Crystals of three elements and their formation energy and maximum atomic spin moment

For this table we took 8 crystals of three elements and ran PBE calculations in VASP to get their formation energy and maximum atomic spin moment.

| crystal | structure | formation energy (eV/atom) | max. spin moment of an atom (μB) |
|---|---|---|---|
| Mn2SO4 | P2/c | −0.86 | 4.4 |
| NaMnSb4 | Pnma | −0.04 | 3.1 |
| Nb5Mn5Si6 | P31m | −0.43 | 2.8 |
| LaIn2Fe9 | P4/mbm | 0.05 | 2.5 |
| Mn5In2C3 | R-3m | 0.04 | 2.4 |
| Fe7AsP6 | Cmc2_1 | −0.51 | 0.8 |
| Zr3V2Ge3 | P6_3/mcm | −0.66 | 0.0 |
| AlNi3Cu | P2_13 | −0.20 | 0.0 |

When we split the table, the 4 crystals that contain manganese averaged a maximum atomic spin moment of 3.2 μB and the rest one of 0.8 μB. Knowing the maximum atomic spin moment of a crystal in this set told us little about its formation energy.